Crystals of two elements, calculated volume per atom, density and density of states near the Fermi level

The following values of volume per atom, density and density of states near the Fermi level were calculated for 16 crystals of two elements with PBEsol, using the unnamed code. The mean atomic mass is derived from the formula of each crystal and is not a calculated quantity.

| crystal | structure | volume per atom (Å³) | density (g/cm³) | mean atomic mass (u) | DOS within 0.2 eV of the Fermi level (states/eV per atom) |
|---|---|---|---|---|---|
| Li5Sn2 | R-3m | 17.6 | 3.676 | 38.9 | 0.169 |
| TiGe | NiAs type | 17.4 | 5.761 | 60.2 | 0.556 |
| Ti3Ni2 | P-3m1 | 14.8 | 5.837 | 52.2 | 1.368 |
| Ti5Se4 | I4/m | 17.5 | 5.848 | 61.7 | 0.721 |
| SbO | Pm-3m | 16.4 | 6.955 | 68.9 | 0.231 |
| Co3Si | P6_3/mmc | 10.1 | 8.419 | 51.2 | 1.107 |
| Ru3Si2 | P-3m1 | 13.7 | 8.697 | 71.9 | 1.033 |
| PtSi2 | Pnnm | 15.8 | 8.828 | 83.8 | 0.328 |
| LuS | rock salt | 18.7 | 9.205 | 103.5 | 0.404 |
| Ni3Ge | P6_3/mmc | 11.0 | 9.421 | 62.2 | 0.665 |
| TaMo7 | P4/mmm | 15.6 | 11.361 | 106.6 | 0.527 |
| ZrAu | P4/nmm | 19.3 | 12.377 | 144.1 | 0.522 |
| ZrW | Cmmm | 18.0 | 12.722 | 137.5 | 1.187 |
| ZnPt | NiAs type | 16.5 | 13.131 | 130.2 | 0.273 |
| Pd4Pt | R-3m | 14.6 | 14.088 | 124.2 | 1.999 |
| NiPt3 | Cu3Au type | 14.0 | 19.114 | 161.0 | 1.582 |

As a rule, though with exceptions, the crystals with a higher mean atomic mass also have a higher density. The tendency does not hold for ZrAu and Pd4Pt. The mean atomic mass of ZrAu is higher, 144.1 u against 124.2 u, but its density, 12.377 g/cm³, is lower than that of Pd4Pt, 14.088 g/cm³. For ZrAu the mean atomic mass is the higher, yet the density is the lower. This is explained by the volume per atom: 19.3 Å³ for ZrAu, compared with 14.6 Å³ for Pd4Pt. Averaged over the 4 crystals that contain platinum, the density is 13.790 g/cm³, against 8.357 g/cm³ for the rest.